Listed here are 6 silver vacancies in crystals that contain silver with their defect formation energy, outward shift of the neighbours and maximum shift of a host atom. The values come from calculations with r2SCAN+D3(BJ)-ATM, run in the unnamed plane-wave code.

```
crystal     crystal structure                                      defect  defect formation energy (eV)  mean outward shift of neighbours (Å)  max. shift of a host atom (Å)
Ga2Ag2Te3S                 C2                Ag vacancy, cell of 31 atoms                         0.762                                  -0.2                          0.270
InAgGeSe4                 I-4                Ag vacancy, cell of 34 atoms                         1.305                                  -0.2                          0.199
CuAgBr2                 P-4m2                Ag vacancy, cell of 31 atoms                        -0.198                                  -0.2                          0.190
In2CuAgS4               P-4m2                Ag vacancy, cell of 31 atoms                         0.675                                  -0.2                          0.166
InAg6Sn                  Pmm2  Ag vacancy (site 4 of 4), cell of 31 atoms                         0.703                                   0.0                          0.127
AlAg                     R-3m                Ag vacancy, cell of 31 atoms                         0.692                                   0.0                          0.048
```

The outward shift of the neighbours and the maximum shift of a host atom mostly move in opposite directions in this table.